The table lists the band gaps of 14 crystals that contain fluorine, which we calculate with PBEsol in VASP 6.6.1. We take the mean atomic mass from the formula, not from the calculations.

```
crystal	structure	mean atomic mass (u)	band gap (eV)
MgGaF5	Pm	27.0	4.42
KMgF3	Cmmm	24.1	7.06
LiHF2	C2/m	11.5	8.35
CaF3	I4/mmm	24.3	0.00
LaBiS2F	P4/nmm	86.2	0.00
PbF2	P2_1/m	81.7	3.98
H3CF	P2_1/c	6.8	6.93
Zn4Si4As7F	P1	57.3	0.00
LaF2	P1	59.0	0.00
NaHF2	C2/m	15.5	6.89
PbF2	fluorite	81.7	4.30
BaHF	P4/nmm	52.4	4.04
ZnBrF	R3m	54.8	1.60
HgF2	fluorite	79.5	0.76
```

The band gap tends to fall as the mean atomic mass rises: where the mean atomic mass is higher, the band gap is mostly smaller. PbF2 (fluorite) and CaF3 go against this tendency. The mean atomic mass of PbF2 (fluorite) is higher (81.7 u against 24.3 u), yet its band gap is larger (4.30 eV against 0.00 eV). Likewise, PbF2 (P2_1/m) shows the higher mean atomic mass (81.7 u, compared with 57.3 u for Zn4Si4As7F), while its band gap is larger: 3.98 eV against 0.00 eV for Zn4Si4As7F. Band gaps from PBEsol are usually smaller than measured ones.